## On the band gap on the k-point mesh and maximum atomic spin moment of crystals of space group P-6c2 that contain oxygen

For 10 crystals of space group P-6c2 that contain oxygen I calculated the band gap on the k-point mesh and maximum atomic spin moment with r2SCAN, using VASP 6.6.1, and the following table sets out the results. These values rest on structures that had already been relaxed, using PBE+U rather than the present method. Gaps under 0.1 eV are given as zero. Unlike the other values, the mean atomic mass follows from the chemical formula and not from the calculations.

| crystal | gap on the k-point mesh (eV) | mean atomic mass (u) | max. spin moment of an atom (μB) |
|---|---|---|---|
| RbFeAs3O9 | 0.1 | 36 | 3.72 |
| CsMn3MoO9 | 0.0 | 38 | 3.18 |
| BaMn3SnO9 | 0.5 | 40 | 2.88 |
| SrMnSi3O9 | 2.6 | 26 | 2.85 |
| RbCoP3O9 | 0.0 | 27 | 2.74 |
| BaCrSi3O9 | 0.4 | 30 | 2.02 |
| TaCr3TlO9 | 0.8 | 49 | 1.95 |
| KNiN3O9 | 2.4 | 20 | 1.66 |
| RbCaV3O9 | 3.0 | 30 | 0.00 |
| KVSi3O9 | 1.7 | 23 | 0.00 |

If I compare two crystals from the table, the one with the larger band gap on the k-point mesh more often than not has the smaller maximum atomic spin moment. Not every pair fits. For SrMnSi3O9 and TaCr3TlO9 the band gap on the k-point mesh is 2.6 eV and 0.8 eV, the maximum atomic spin moment 2.85 μB and 1.95 μB, so SrMnSi3O9 has the larger maximum atomic spin moment in spite of its larger band gap on the k-point mesh.